**Calculated density, band gap and extinction coefficient at 193 nm of crystals that contain sulfur**

This table gives calculated values of the density, band gap and extinction coefficient at 193 nm for 15 crystals that contain sulfur, with every calculation done in VASP at the HSE06 level.

```
crystal     structure  density (g/cm³)  band gap (eV)  extinction coefficient at 193 nm
Mg3ZnS4         P-43m              2.5          4.095                              0.85
Be8S7O           Imm2              2.4          3.777                              0.23
Mg3ZnSe2S2       Cmm2              3.2          3.453                              1.28
Mg2GaAgS4       I-42m              3.3          3.296                              0.93
Ga2S3              Cc              3.5          3.013                              1.49
AlGaTeS2         Imm2              3.7          2.948                              1.83
Mg2InAgS4       I-42m              3.5          2.873                              0.95
Ga2TeSeS           Cc              4.5          2.804                              1.95
CuBS2           I-42d              4.1          2.768                              1.84
Sc2CuAgS4         I-4              3.6          2.506                              1.29
ScInAg2S4        P2/m              4.4          2.011                              1.70
ZnCu2GeS4       I-42m              4.3          1.794                              1.32
ScAg2SbS4        P2/m              5.2          0.960                              1.98
CuSiBiS           R3m              5.9          0.878                              1.84
MgSn2SeS2      I4/mmm              4.7          0.839                              1.71
```

There is a tendency in the table for a higher extinction coefficient at 193 nm to go together with a higher density, even if not every crystal fits it. An example that breaks the trend is CuBS2, whose extinction coefficient at 193 nm of 1.84 is higher than the 1.71 of MgSn2SeS2, but whose density of 4.1 g/cm³ is lower than the 4.7 g/cm³ of MgSn2SeS2.

AlGaTeS2 and CuSiBiS have nearly the same extinction coefficient at 193 nm (1.83 and 1.84), but their density differs clearly, being 3.7 g/cm³ for AlGaTeS2 and 5.9 g/cm³ for CuSiBiS. The extinction coefficient at 193 nm ranges from 0.23 for Be8S7O, which has the lowest extinction coefficient at 193 nm, up to 1.98 for ScAg2SbS4, which has the highest extinction coefficient at 193 nm.